For 14 crystals that contain potassium, the band gaps were calculated with PBE in SIESTA 5.4.2 and are given in the table. Before these calculations, each structure was relaxed with PBEsol. The formula alone determines the mean atomic mass given in the table.

| crystal | structure | band gap (eV) | mean atomic mass (u) |
|---|---|---|---|
| Rb2KCrF6 | Fm-3m | 2.54 | 37.60 |
| K3TaNb2O9 | Cmmm | 1.62 | 41.87 |
| KCrAs2S7 | C2 | 0.58 | 42.31 |
| K3MoCl6 | Fm-3m | 1.47 | 42.59 |
| KNaTaNbO6 | R3 | 4.08 | 43.19 |
| KLiTa2O6 | R3 | 2.87 | 50.39 |
| KLaSn2O6 | I-42m | 1.56 | 51.14 |
| KNaTa2O6 | Pmm2 | 2.14 | 52.00 |
| KFe2As2 | I4/mmm | 0.00 | 60.13 |
| CsKInAgCl6 | P4_2/mmc | 0.25 | 60.74 |
| RbK3Na4Te4 | P-43m | 2.12 | 67.09 |
| K3MoBr6 | Fm-3m | 1.42 | 69.27 |
| CsKTlAgCl6 | P4/nmm | 0.00 | 69.70 |
| KHf2BiO6 | Pmm2 | 3.33 | 70.11 |

Here mean atomic mass and band gap vary without a clear connection. Compare K3MoCl6 and KNaTaNbO6: mean atomic mass 42.59 u and 43.19 u, band gap 1.47 eV and 4.08 eV. Similar in one, clearly apart in the other.

Band gaps from PBE are usually smaller than measured ones.